**Crystals that contain oxygen: maximum atomic spin moments**

This memo covers 8 crystals that contain oxygen. Their maximum atomic spin moments were calculated with VASP 6.6.1 using r2SCAN, and the results are tabulated below. Structural relaxation was carried out separately, with PBEsol, prior to these calculations. The mean atomic mass column comes from the formula alone and involves no calculation.

```
crystal	max. spin moment of an atom (μB)	mean atomic mass (u)
SrMnCO2 (Pmmm)	2.59	37.31
LiVCuO4 (Imma)	0.65	26.49
SrLiFeO3 (P2/m)	2.69	33.07
TaNb2VO8 (Pm)	1.92	45.47
GdNbO4 (C2/c)	6.75	52.36
TiWO4 (P-4m2)	0.44	49.28
NiO (R-3m)	1.54	37.35
RuBiO3 (R3m)	0.80	71.61
```

Of the crystals listed, GdNbO4 has the largest maximum atomic spin moment (6.75 μB) and TiWO4 the smallest (0.44 μB). For this set of crystals, knowing the maximum atomic spin moment gives little guide to the mean atomic mass.